The table lists the formation energy and lattice parameter a of 18 crystals of space group P3m1, as calculated at the PBE+D3(BJ) level with CP2K 2026.2. The mean atomic mass was determined from the formula of each crystal, not from the calculations.

```json
[
  {"crystal": "Bi5SbTe6", "formation energy (eV/atom)": -0.202, "mean atomic mass (u)": 161, "a (Å)": 4.4326},
  {"crystal": "Hg3Te2Se", "formation energy (eV/atom)": -0.100, "mean atomic mass (u)": 156, "a (Å)": 4.5670},
  {"crystal": "MgHg5Te3Se3", "formation energy (eV/atom)": -0.300, "mean atomic mass (u)": 137, "a (Å)": 4.4934},
  {"crystal": "Bi5SbS6", "formation energy (eV/atom)": -0.364, "mean atomic mass (u)": 113, "a (Å)": 4.0995},
  {"crystal": "GeSn3", "formation energy (eV/atom)": 0.066, "mean atomic mass (u)": 107, "a (Å)": 4.4946},
  {"crystal": "GaInSb2", "formation energy (eV/atom)": -0.047, "mean atomic mass (u)": 107, "a (Å)": 4.4819},
  {"crystal": "In6SbAs5", "formation energy (eV/atom)": -0.133, "mean atomic mass (u)": 99, "a (Å)": 4.3845},
  {"crystal": "AlIn2SbAs2", "formation energy (eV/atom)": -0.140, "mean atomic mass (u)": 88, "a (Å)": 4.3220},
  {"crystal": "In2TlP3", "formation energy (eV/atom)": -0.041, "mean atomic mass (u)": 88, "a (Å)": 4.2146},
  {"crystal": "GaIn2As3", "formation energy (eV/atom)": -0.199, "mean atomic mass (u)": 87, "a (Å)": 4.2328},
  {"crystal": "GeSnAs2", "formation energy (eV/atom)": 0.089, "mean atomic mass (u)": 85, "a (Å)": 3.9586},
  {"crystal": "SiGe4Sn3", "formation energy (eV/atom)": 0.092, "mean atomic mass (u)": 84, "a (Å)": 4.2450},
  {"crystal": "Ge3Sn", "formation energy (eV/atom)": 0.064, "mean atomic mass (u)": 84, "a (Å)": 4.1961},
  {"crystal": "ZnSnAs2", "formation energy (eV/atom)": -0.079, "mean atomic mass (u)": 83, "a (Å)": 4.1572},
  {"crystal": "AlIn2Te2S2", "formation energy (eV/atom)": -0.447, "mean atomic mass (u)": 82, "a (Å)": 4.2646},
  {"crystal": "GaIn2AsN2", "formation energy (eV/atom)": 0.028, "mean atomic mass (u)": 67, "a (Å)": 3.6760},
  {"crystal": "Al2InAsP4", "formation energy (eV/atom)": -0.181, "mean atomic mass (u)": 46, "a (Å)": 4.1109},
  {"crystal": "Al2InBP4", "formation energy (eV/atom)": -0.174, "mean atomic mass (u)": 38, "a (Å)": 3.7439}
]
```

The largest lattice parameter a in the table is found for Hg3Te2Se (4.5670 Å), and the smallest for GaIn2AsN2 (3.6760 Å). Crystals with a higher mean atomic mass tend to have a larger lattice parameter a as well.

A departure from this tendency is seen for Bi5SbS6 and AlIn2Te2S2. Although the mean atomic mass of Bi5SbS6 (113 u) is higher than that of AlIn2Te2S2 (82 u), its lattice parameter a is smaller, at 4.0995 Å against 4.2646 Å. The 4 crystals that contain tellurium have a mean lattice parameter a of 4.4394 Å, while the mean for the others is 4.1655 Å.